**Elastic constant C12 and elastic constant C11 in crystals of two elements, calculated values**

This entry gives elastic constant C12 and elastic constant C11 for 10 crystals of two elements. The values come from PBEsol calculations in the unnamed code.

```
crystal           C12 (GPa)  C11 (GPa)
Sc3S2 (R-3m)             35     160.56
GaNi (CsCl type)        165     198.11
Li5Zr2 (R-3m)            16      49.87
Ag2O (Pn-3m)             87      89.16
RhSb3 (Im-3)             54     193.53
WB (I4_1/amd)           245     591.88
ScCo (CsCl type)         93     210.47
NbO2 (rutile)           258     339.25
Cr3B2 (P4/mbm)          166     623.72
MoB (I4_1/amd)          208     584.75
```

The elastic constant C12 of NbO2 is 258 GPa, the highest here. The elastic constant C12 of Li5Zr2 is 16 GPa, the lowest here. There is a tendency here. Crystals with a higher elastic constant C11 usually have a higher elastic constant C12. An example that breaks the trend is Cr3B2, whose elastic constant C11 of 623.72 GPa is higher than the 339.25 GPa of NbO2, but whose elastic constant C12 of 166 GPa is lower than the 258 GPa of NbO2. The 3 crystals that contain boron have a mean elastic constant C12 of 206 GPa. The others have a mean elastic constant C12 of 101 GPa.